Calculated defect formation energy and outward shift of the neighbours of point defects in crystals that contain niobium

Calculations with PET-OMAD-S in UPET 0.3.1 were carried out for 19 point defects in crystals that contain niobium. The table gives the resulting defect formation energy and outward shift of the neighbours.

\begin{tabular}{lrrrr}
\hline
crystal & crystal structure & defect & defect formation energy (eV) & mean outward shift of neighbours (Å) \\
\hline
Ta7Nb9 & Pm-3m & Ta vacancy (site 1 of 3), cell of 31 atoms & 2.52 & -0.10 \\
Nb & bcc & Nb vacancy, cell of 31 atoms & 2.56 & -0.08 \\
NbVC2 & R-3m & V-on-Nb antisite, cell of 28 atoms & 0.24 & -0.06 \\
NbRu6Mo & P4/mmm & Nb vacancy, +2\% biaxial strain in the (001) plane, cell of 31 atoms & 4.84 & -0.05 \\
NbTe2 & C2/m & Nb vacancy (site 1 of 2), cell of 26 atoms & 2.61 & -0.05 \\
Nb3Mo13 & Pm-3m & Nb vacancy, cell of 31 atoms & 3.35 & -0.04 \\
NbB2 & P6/mmm & Nb vacancy, cell of 23 atoms & 2.61 & -0.04 \\
NbP & I4\_1md & Nb vacancy, cell of 35 atoms & 1.69 & -0.03 \\
TiNb2MoSi8 & C222 & Si vacancy (next to 1 Mo, 2 Nb, 9 Si and 2 Ti), cell of 23 atoms & 1.92 & -0.02 \\
Nb3Ir & Pm-3n & Ir-on-Nb antisite, cell of 32 atoms & 1.51 & -0.01 \\
Nb5Si3 & P6\_3/mcm & Si vacancy, cell of 31 atoms & 2.22 & -0.01 \\
NbAl10Mo & R-3 & Mo vacancy, cell of 47 atoms & 2.97 & 0.01 \\
NbSiC2 & R3m & C vacancy (3-fold site), cell of 27 atoms & 1.38 & 0.01 \\
NbAl10W & P312 & Nb-on-Al antisite (site 1 of 5), cell of 36 atoms & -0.54 & 0.02 \\
HfTa2NbC4 & C2/m & Hf-on-Ta antisite, cell of 32 atoms & -0.76 & 0.03 \\
NbAlRu2 & Heusler & Ru-on-Al antisite, cell of 32 atoms & 3.37 & 0.04 \\
Nb3In & Pm-3n & In-on-Nb antisite, cell of 32 atoms & 0.08 & 0.05 \\
TiTaNbN3 & P-6 & Ta vacancy, cell of 35 atoms & 5.38 & 0.09 \\
NbAsP & C2/m & Nb-on-P antisite, cell of 36 atoms & 1.82 & 0.23 \\
\hline
\end{tabular}

No crystal in the table exceeds the outward shift of the neighbours of the Nb-on-P antisite in NbAsP, which is 0.23 Å, and none falls below that of the Ta vacancy in Ta7Nb9, which is -0.10 Å. The outward shift of the neighbours and the defect formation energy do not appear to be related in any systematic way here.